This table holds calculated gap between filled and empty levels and maximum atomic spin moment for 12 point defects in crystals that contain gallium. The calculations used HSE06 as implemented in VASP. The crystal structures were relaxed beforehand with r2SCAN.

```
crystal     crystal structure                                      defect  gap between filled and empty levels (eV)  max. spin moment of an atom (μB)
Al5Ga3AsP7                R3m           Ga interstitial, cell of 49 atoms                                       0.0                              0.06
GaAlAs2                  P3m1                  Sn-doped, cell of 36 atoms                                       0.0                              0.13
Al5GaP6                    Cm  Al vacancy (site 3 of 5), cell of 35 atoms                                       0.7                              0.30
CsGaS2                   C2/c                Ga vacancy, cell of 31 atoms                                       1.2                              0.37
GaP               zinc blende                  Zr-doped, cell of 32 atoms                                       0.0                              0.47
GaCuSe2                 I-42d                                      10% Pt                                       0.9                              0.53
AlGaB4N6                   Pm   B vacancy (site 3 of 4), cell of 23 atoms                                       0.8                              0.53
ScZnGaO4                  R3m                Zn vacancy, cell of 27 atoms                                       1.4                              0.54
Ga2O3                    C2/m                                    12.5% Ni                                       2.1                              0.90
GaAs              zinc blende                  Ta-doped, cell of 32 atoms                                       0.9                              1.20
GaN                  wurtzite                   V-doped, cell of 48 atoms                                       2.3                              1.85
MnGa2Se4                  I-4                                      10% Ge                                       0.9                              4.47
```

A larger gap between filled and empty levels mostly goes with a larger maximum atomic spin moment in this table. The Zn vacancy in ScZnGaO4 runs against this: its gap between filled and empty levels is larger than that of MnGa2Se4 with 10% Ge (1.4 eV against 0.9 eV), yet its maximum atomic spin moment is smaller (0.54 μB against 4.47 μB). The Ga vacancy in CsGaS2 compared with the B vacancy in AlGaB4N6 is an exception too. Although the gap between filled and empty levels of the Ga vacancy in CsGaS2 is larger (1.2 eV against 0.8 eV), its maximum atomic spin moment is smaller: 0.37 μB against 0.53 μB.